Computed formation energy and mean nearest-neighbour distance for a set of crystals of space group P-3m1

Here you find 12 crystals of space group P-3m1 with their formation energy and mean nearest-neighbour distance, each calculated with r2SCAN in VASP 6.6.1.

| crystal | formation energy (eV/atom) | mean nearest-neighbour distance (Å) |
|---|---|---|
| TiVN2 | -1.5735 | 2.08 |
| ZnMoN2 | -0.1286 | 2.09 |
| HfNb2N3 | -1.4453 | 2.21 |
| Th2ZrO6 | -4.0283 | 2.29 |
| HgPt2Se3 | -0.4275 | 2.54 |
| CsAu3Se2 | -0.5421 | 2.68 |
| IrMo | 0.1179 | 2.71 |
| In3AsP2 | -0.1095 | 2.76 |
| Cd3TeSe2 | -0.5440 | 2.89 |
| SrAg2Te2 | -0.8662 | 2.97 |
| Cs2V2I3Br3 | -1.5619 | 2.99 |
| GeSn2Te2Se | -0.2238 | 3.01 |

If you sort by mean nearest-neighbour distance, the formation energies come out with no clear pattern.